Let me start with what is in the table: 7 crystals of four elements and their effective electron mass, effective hole mass, minimum direct gap and density, each value from a VASP calculation with LDA.

```
crystal      structure  electron mass (mₑ)  hole mass (mₑ)  minimum direct gap (eV)  density (g/cm³)
Sc3AlIn2N6        C2/m                 0.5             0.3                      0.8            5.997
ZrAl2PbO6          R32                 1.3             1.1                      2.7            7.356
AlGaIn2S6        P-6m2                 0.1             0.8                      0.4            4.263
TaNbIn2O8           P2                 1.1             1.9                      3.6            7.404
Al2Ga3As2P3        R3m                 0.4             0.2                      1.2            4.041
YAlGa2As4           Pm                 0.1             0.7                      0.7            4.676
HfSi4GeN8          R3m                 0.4             0.7                      1.5            6.082
```

Most of the time, the crystal with the larger minimum direct gap is also the one with the higher density. One exception is Al2Ga3As2P3 against YAlGa2As4: Al2Ga3As2P3 has the larger minimum direct gap (1.2 eV against 0.7 eV), yet its density is lower, 4.041 g/cm³ against 4.676 g/cm³. Nothing in the table has a density above that of TaNbIn2O8, 7.404 g/cm³, or below that of Al2Ga3As2P3, 4.041 g/cm³. The 3 crystals that contain gallium have a mean density of 4.327 g/cm³, and the rest a mean of 6.710 g/cm³.